Data on crystals of space group F-43m: formation energy, minimum direct gap and mean nearest-neighbour distance

The table below lists the formation energy, minimum direct gap and mean nearest-neighbour distance of 17 crystals of space group F-43m, all calculated with LDA in SIESTA.

| crystal | formation energy (eV/atom) | minimum direct gap (eV) | mean nearest-neighbour distance (Å) |
|---|---|---|---|
| SrTiGaIr | -0.219 | 0.792 | 2.81 |
| LiAlCo4Se8 | -0.417 | 0.225 | 2.36 |
| LiScCo4Se8 | -0.494 | 0.425 | 2.38 |
| TiZnGaIr | -0.542 | 0.657 | 2.62 |
| SiGe5N8 | -0.570 | 1.790 | 1.88 |
| MgTiGaIr | -0.599 | 1.209 | 2.66 |
| HgSO4 | -1.043 | 2.423 | 1.59 |
| ZnSO4 | -1.557 | 5.094 | 1.54 |
| CsRbInAgCl6 | -1.778 | 0.616 | 2.73 |
| SiSn6O8 | -1.843 | 1.435 | 1.95 |
| Zr5SiN8 | -1.921 | 0.809 | 2.00 |
| BeSO4 | -2.015 | 6.128 | 1.49 |
| Hf5SiN8 | -2.040 | 1.009 | 1.98 |
| Mg4SiSnO8 | -2.924 | 3.209 | 1.87 |
| TiSiO4 | -3.128 | 4.422 | 1.65 |
| ZrSiO4 | -3.216 | 5.209 | 1.67 |
| BaSrHfTiO6 | -3.760 | 2.449 | 2.13 |

In general, a higher formation energy goes along with a smaller minimum direct gap in this set. This is not without exceptions. ZnSO4, whose formation energy of -1.557 eV/atom is higher than that of Hf5SiN8 (-2.040 eV/atom), has a minimum direct gap of 5.094 eV, which is larger than the 1.009 eV of Hf5SiN8. The 8 crystals that contain oxygen have a mean formation energy of -2.436 eV/atom, while the remaining ones average -0.953 eV/atom. The formation energy ranges from -3.760 eV/atom for BaSrHfTiO6 up to -0.219 eV/atom for SrTiGaIr. Similar formation energies, -2.015 eV/atom for BeSO4 and -2.040 eV/atom for Hf5SiN8, go here with distinctly different minimum direct gaps, 6.128 eV and 1.009 eV. The calculations do not establish that each of these crystals can be made, and some of them have so far existed only on paper.